### A comparison of minimum direct gaps across crystals that contain oxygen

This section turns to 8 crystals that contain oxygen, whose minimum direct gaps were computed with PBE0@PBE as implemented in GPAW and are listed in the table that follows. Before these calculations were carried out, the crystal structures had been relaxed with a different method, PBEsol. Whereas the other quantities were calculated, the mean atomic mass is obtained directly from the formula of each crystal.

```
crystal    structure  mean atomic mass (u)  minimum direct gap (eV)
YAlO3         I4/mcm                  32.8                    6.294
WMoO6           P4cc                  47.0                    3.087
Y2O3            R-3c                  45.2                    7.062
LiNbO3           R-3                  29.6                    6.631
LuAlO3        I4/mcm                  50.0                    6.602
CaAg2GeO4      I-42m                  49.1                    2.708
Ca4Bi2O       I4/mmm                  84.9                    2.592
HfSiSnO6          P1                  46.8                    5.930
```

The mean atomic mass and the minimum direct gap tend to run in opposite directions here: a higher mean atomic mass usually goes together with a smaller minimum direct gap. An exception can be seen in LuAlO3 compared with WMoO6, since LuAlO3 has a higher mean atomic mass (50.0 u as opposed to 47.0 u) but a larger minimum direct gap (6.602 eV as opposed to 3.087 eV). Within this set, Y2O3 has the largest minimum direct gap, at 7.062 eV, whereas Ca4Bi2O has the smallest minimum direct gap, at 2.592 eV.